Below are 9 point defects in crystals that contain aluminium. For each, the table gives change in volume per atom and distance to the site's neighbours as calculated with r2SCAN in GPAW.

| crystal | crystal structure | defect | change in volume (%) | mean distance to neighbours (Å) |
|---|---|---|---|---|
| GaAlAs2 | P3m1 | Be-doped, cell of 48 atoms | -1.12 | 2.307 |
| Ta3Al5 | P4/mmm | 5% Si | -0.34 | 2.805 |
| MgAl2C2 | P-3m1 | Li-doped, cell of 45 atoms | -0.18 | 2.635 |
| Al4CoNiRu2 | Cmmm | 25% Ir | 0.13 | 2.719 |
| AlCu3 | Fm-3m | Pt-doped, cell of 32 atoms | 1.07 | 2.571 |
| Al | fcc | 3.7% Cd | 1.58 | 2.874 |
| Al2GaP3 | P3m1 | 16.7% Si | 1.67 | 2.480 |
| AlCuSeS | R3m | 25% Pt | 1.75 | 2.350 |
| AlGa4As5 | I-4 | Pb-doped, cell of 40 atoms | 2.45 | 2.729 |

Pb-doped AlGa4As5 has the largest change in volume per atom in the table, 2.45 %. Be-doped GaAlAs2 has the smallest change in volume per atom, -1.12 %. Sorting by change in volume per atom does not put the distance to the site's neighbours in any clear order.